Band gap and mean nearest-neighbour distance of films with (001) faces that contain aluminium

Below are the band gap and mean nearest-neighbour distance for 18 films with (001) faces that contain aluminium. All values were calculated with r2SCAN using VASP.

\begin{tabular}{lrrrr}
\hline
crystal & crystal structure & film & band gap (eV) & mean nearest-neighbour distance (Å) \\
\hline
MnAl12(001) & Im-3 & 3.7 Å & 0.000 & 2.65 \\
AlPt(001) & P2\_13 & 9.7 Å & 0.000 & 2.54 \\
MgAlPt2(001) & P2\_1 & 10.0 Å & 0.000 & 2.56 \\
Al3Ru2(001) & I4/mmm & 7.1 Å & 0.000 & 2.51 \\
Ti2AlCu(001) & P2\_1/m & 22.5 Å & 0.000 & 2.63 \\
MgAl2Cu(001) & Cmcm & 14.1 Å & 0.000 & 2.53 \\
Al5Ni(001) & P2/m & 6.5 Å & 0.000 & 2.65 \\
Al(001) & fcc & 6.0 Å & 0.000 & 2.82 \\
TiAl2(001) & I4\_1/amd & 6.0 Å & 0.000 & 2.73 \\
AlSiP3(001) & Pnma & 12.1 Å & 0.657 & 2.24 \\
Sc2AlN3(001) & I4/mmm & 6.5 Å & 1.172 & 2.05 \\
GaAlN2(001) & – & 8 Å, Ga at the surface & 1.221 & 2.02 \\
AlGaS3(001) & C2/m & 13.5 Å & 1.874 & 2.26 \\
AlAs(001) & Pa-3 & 7.0 Å & 2.042 & 2.41 \\
Al2O3(001) & C2/m & 10.9 Å & 3.580 & 1.76 \\
NbAlO4(001) & C2/m & 18.5 Å & 3.663 & 1.86 \\
AlN(001) & rock salt & 8.1 Å & 3.845 & 2.01 \\
Al2Ge2O7(001) & C2/c & 4.6 Å & 4.012 & 1.69 \\
\hline
\end{tabular}

In most cases, a crystal with a larger mean nearest-neighbour distance has a smaller band gap. AlAs(001) goes against this tendency. Its mean nearest-neighbour distance is larger than that of Sc2AlN3(001) (2.41 Å against 2.05 Å), yet its band gap, 2.042 eV, is larger than the 1.172 eV of Sc2AlN3(001). The mean nearest-neighbour distance ranges from 1.69 Å for Al2Ge2O7(001) to 2.82 Å for Al(001).